The table below lists the work function, surface energy and density of states near the Fermi level of 8 films with (110) faces that contain selenium, calculated with PBE in GPAW 26.7.0.

```
crystal        crystal structure    film  work function (eV)  surface energy (J/m²)  DOS within 0.2 eV of the Fermi level (states/eV per atom)
AgSe(110)            zinc blende  19.0 Å                5.76                  0.243                                                       0.93
CuSe2(110)                  Pa-3   8.7 Å                5.20                  0.302                                                       0.52
PdSe2(110)                  Pa-3   6.6 Å                5.02                  0.568                                                       0.62
Ni3Se4(110)                 C2/m   6.9 Å                4.99                  0.366                                                       0.53
AlGeAsSe(110)             P4/mmm   5.5 Å                4.46                  0.163                                                       0.22
InSe(110)              rock salt   8.4 Å                4.30                  0.211                                                       0.20
Na2SeO(110)               P4/mmm   4.1 Å                3.99                  0.337                                                       1.05
LuSe(110)              rock salt   8.0 Å                3.36                  0.750                                                       0.57
```

For the crystals considered here, the work function and the surface energy vary largely independently of each other. The largest work function in the table belongs to AgSe(110) (5.76 eV), whereas the smallest work function is found for LuSe(110) (3.36 eV).